Here is what I got for 15 crystals of four elements. The table lists their Young's modulus, effective hole mass and bulk modulus, all calculated with LDA in CP2K.

```
crystal            Young's modulus (GPa)  hole mass (mₑ)  bulk modulus (GPa)
ScSb3Te2Se4 (R3m)                  62.48           0.277                41.5
Al2InSb2As (Cm)                    78.82           0.135                57.4
Al3GaSb2As2 (Pm)                   91.52           0.172                64.1
Al6SbAs4P (C222)                  104.89           0.257                72.8
InBPN (P-6m2)                      74.02           0.350                73.6
GaCuTeS (Cc)                       88.22           0.209                74.5
AlBSbAs (R3m)                     143.10           0.232                85.4
Al4GaInP6 (P3m1)                  118.86           0.357                85.4
Zn2SiGeP4 (I-4)                   142.60           0.268                93.1
La2SnPbO6 (R-3)                   110.08           1.732                99.4
GaB2SbAs2 (P3m1)                  181.62           0.186               100.2
TiCd2SnO6 (R3)                    136.32           1.185               162.4
Mg2TiSiO6 (R3)                    271.65           1.673               193.2
AlGaIn2O6 (P-6m2)                 227.31           1.835               203.2
SiGeSn2O8 (Immm)                  316.54           1.423               231.8
```

I get the largest effective hole mass for AlGaIn2O6, 1.835 mₑ, and the smallest effective hole mass for Al2InSb2As, 0.135 mₑ. As a rough trend, the entries with a larger effective hole mass also have a higher bulk modulus.

I'd point to InBPN and GaB2SbAs2 as one exception. The effective hole mass is 0.350 mₑ for InBPN and 0.186 mₑ for GaB2SbAs2, while the bulk modulus is 73.6 GPa for InBPN and 100.2 GPa for GaB2SbAs2, so the bulk modulus of InBPN is lower despite its larger effective hole mass. I get a mean effective hole mass of 1.570 mₑ for the 5 crystals that contain oxygen and 0.244 mₑ for all others. Calculations of this kind don't tell you whether all of these crystals can actually be made, and some of them exist only on paper.